**Transverse speed of sound, longitudinal speed of sound, density and Young's modulus of crystals of four elements**

This table holds the calculated transverse speed of sound, longitudinal speed of sound, density and Young's modulus of 16 crystals of four elements. The calculations were done in VASP at the PBEsol level.

```
crystal      structure  transverse speed of sound (km/s)  longitudinal speed of sound (km/s)  density (g/cm³)  Young's modulus (GPa)
K2Li2TeS          Imma                               2.2                               3.832            2.745                     34
In3AgSb2Te2      P-4m2                               1.7                               3.366            5.828                     45
Sr2BN2Cl          R-3m                               2.3                               4.670            3.411                     47
ZnGaAgSe3           Cm                               2.0                               4.011            5.601                     58
Al2CuAuSe4         I-4                               1.9                               4.160            5.803                     59
Al2In2BiAs3       Amm2                               2.2                               4.109            5.406                     70
MgCd2C3N6         C2/m                               2.5                               5.691            4.149                     73
SrZnNF          P4/nmm                               2.3                               4.760            5.510                     78
SrTiNiAs2        I-4m2                               2.3                               4.453            5.824                     84
Ca6SiGeO2        Fm-3m                               4.2                               6.682            3.042                    126
ScZnInO4           R3m                               3.1                               6.506            5.443                    142
Zn2GeSnN4           Pc                               3.5                               6.477            6.354                    204
BaCaNb2O6        Fm-3m                               3.8                               7.208            5.833                    222
HfTiW2O8          Cmmm                               3.5                               6.760            8.868                    282
Y2Sc5InN8       P4/mmm                               5.0                               8.381            5.349                    331
TiCr2WC2          P4mm                               4.3                               7.438            9.344                    426
```

Crystals with a higher transverse speed of sound mostly have a higher longitudinal speed of sound as well. An exception: K2Li2TeS has a transverse speed of sound of 2.2 km/s and Al2CuAuSe4 one of 1.9 km/s, so the transverse speed of sound of K2Li2TeS is higher. Even so, the longitudinal speed of sound of K2Li2TeS (3.832 km/s) is lower than that of Al2CuAuSe4 (4.160 km/s). The highest transverse speed of sound in the table belongs to Y2Sc5InN8, with 5.0 km/s, and the lowest to In3AgSb2Te2, with 1.7 km/s.